Computed surface energy and electron affinity in films that contain copper

The table below lists the surface energy and electron affinity of 16 films that contain copper, which I calculated with r2SCAN in the unnamed code.

| crystal | crystal structure | film | surface energy (J/m²) | electron affinity (eV) |
|---|---|---|---|---|
| ScInCu2O4(11-20) | P-3m1 | 4.9 Å | 1.2 | 3.6 |
| InCuO2(11-20) | R-3m | 8.4 Å | 1.1 | 4.0 |
| SrCu2O3(100) | Pmmn | 4.0 Å | 1.0 | 4.4 |
| Cu2O(111) | Pn-3m | 4.9 Å | 1.0 | 4.3 |
| CuP2(110) | P2_1/c | 3.5 Å | 0.8 | 4.6 |
| Al2CuAgTe4(100) | I-42m | 12.1 Å | 0.8 | 4.3 |
| GaCuO2(100) | Pna2_1 | 5.3 Å | 0.7 | 4.0 |
| CaCu2S2(11-20) | P-3m1 | 3.8 Å | 0.6 | 2.3 |
| LiCu2F5(001) | Cmcm | 4.9 Å | 0.6 | 6.5 |
| LiCuS(11-20) | P6_3/mmc | 3.9 Å | 0.5 | 1.5 |
| CuWO4(010) | P2/c | 5.5 Å | 0.4 | 6.5 |
| Ba2CuP2O8(001) | C2/m | 13.2 Å | 0.4 | 4.0 |
| CuBiTeO(100) | P4/nmm | 4.0 Å | 0.3 | 3.7 |
| InCu3O2(0001) | R-3m | 9.7 Å | 0.2 | 4.4 |
| CuI(110) | zinc blende | 6.3 Å | 0.1 | 3.8 |
| CuAgI2(11-20) | P3m1 | 10.8 Å | 0.1 | 3.5 |

If there is a connection between surface energy and electron affinity in these crystals, the table does not show it clearly.